This step of the workflow collects the density of states near the Fermi level and substitution energy of 8 phosphorus-doped crystals, each calculated with LDA using GPAW.

```
crystal    crystal structure                                                               defect  DOS within 0.4 eV of the Fermi level (states/eV per atom)  substitution energy (eV)
CdCoSb2S2                 Pm                                            P-doped, cell of 24 atoms                                                       0.41                       1.0
HfWN                    P31m                                            P-doped, cell of 27 atoms                                                       0.36                       3.3
Ti2CN                   R-3m                                            P-doped, cell of 28 atoms                                                       0.33                       1.6
ZrHfN2                 P-6m2                                            P-doped, cell of 36 atoms                                                       0.25                       4.0
NbW2C2N                 P3m1                                            P-doped, cell of 24 atoms                                                       0.20                       3.1
Si3Ge2C                I-4m2                                            P-doped, cell of 30 atoms                                                       0.16                      -2.3
Si5Sn3                   R3m  P-doped, +1.6% biaxial strain in the (0001) plane, cell of 32 atoms                                                       0.12                       0.2
TaNbN2                  Pmm2                                            P-doped, cell of 32 atoms                                                       0.11                       3.5
```

For these crystals, the density of states near the Fermi level does not follow the substitution energy in any clear way. The density of states near the Fermi level ranges from 0.11 states/eV per atom for P-doped TaNbN2 to 0.41 states/eV per atom for P-doped CdCoSb2S2.